Calculations with PET-OMat-S in UPET 0.3.1 gave the surface energy and mean nearest-neighbour distance of 14 films that contain arsenic, which are listed in the table.

```
crystal	crystal structure	film	surface energy (J/m²)	mean nearest-neighbour distance (Å)
NbAs(100)	I4_1md	3.5 Å	1.701	2.54
NiAs2(100)	Pnnm	9.5 Å	1.200	2.31
BaNbMnAs2(100)	I-4m2	4.0 Å	0.997	2.65
Mo5As4(110)	I4/m	6.8 Å	0.944	2.56
SrCo2As2(101)	I4/mmm	3.7 Å	0.889	2.48
SrCu4As2(10-10)	R-3m	6.1 Å	0.843	2.49
LaIr2As2(100)	P4/nmm	8.7 Å	0.838	2.59
CaAs(10-10)	P-62m	4.5 Å	0.774	2.70
Ga2AsP(100)	P-4m2	9.8 Å	0.628	2.41
Al3Ga2As3P2(010)	Cm	4.0 Å	0.566	2.35
In2WMoAs2(100)	C2/m	4.7 Å	0.557	2.76
Ga3SbAsP(11-20)	P3m1	6.1 Å	0.512	2.46
In3As2P(010)	Imm2	19.2 Å	0.452	2.61
Zr2AsN(110)	P4/mmm	5.0 Å	-0.072	2.31
```

The table showed no evident trend linking the surface energy to the mean nearest-neighbour distance.